The table below lists the mean nearest-neighbour distance, shear modulus and transverse speed of sound of 8 crystals of space group P-4m2, all calculated with PET-OMat-S in UPET 0.3.1.

| crystal | mean nearest-neighbour distance (Å) | shear modulus (GPa) | transverse speed of sound (km/s) |
|---|---|---|---|
| Hf3WO8 | 2.1033 | 96 | 3.0 |
| CdCuS2 | 2.3548 | 14 | 1.7 |
| SiSn3 | 2.7175 | 26 | 2.3 |
| AlBAs2 | 2.2390 | 60 | 3.8 |
| Mn2Co2SbAs | 2.4312 | 57 | 2.7 |
| Hf2CoNi3Si4 | 2.3834 | 74 | 2.9 |
| AlGa2InSb4 | 2.7231 | 24 | 2.2 |
| Ba2Mg4Pb3Sb | 3.1119 | 18 | 1.7 |

The shear modulus and the transverse speed of sound follow each other fairly well. A higher shear modulus usually means a higher transverse speed of sound. Not every crystal fits, though. Hf3WO8 has a shear modulus of 96 GPa against 60 GPa for AlBAs2, but its transverse speed of sound, at 3.0 km/s, is lower than the 3.8 km/s of AlBAs2.